Computed values of Fermi velocity and formation energy, crystals that contain carbon

Here you find 8 crystals that contain carbon, each with its Fermi velocity and formation energy. These numbers come from PBE calculations run in VASP.

| crystal | structure | mean Fermi velocity (×10⁵ m/s) | formation energy (eV/atom) |
|---|---|---|---|
| CaGeCO | P3m1 | 1.680 | -0.018 |
| HfWC2 | Pmm2 | 2.982 | -0.090 |
| TaMoC2 | P-3m1 | 3.829 | -0.104 |
| TaCrC2 | R-3m | 3.948 | -0.242 |
| YNiC2 | Amm2 | 3.546 | -0.409 |
| TiWC2 | R-3m | 5.794 | -0.482 |
| NbVCN | R3m | 4.470 | -0.781 |
| TiNbC2 | R-3m | 6.074 | -0.787 |

In most cases, the crystal with the higher formation energy has the lower Fermi velocity. TaMoC2 and YNiC2 go against this tendency. With a formation energy of -0.104 eV/atom, TaMoC2 is above YNiC2 (-0.409 eV/atom), while the Fermi velocity of TaMoC2, 3.829 ×10⁵ m/s, is higher than that of YNiC2, 3.546 ×10⁵ m/s.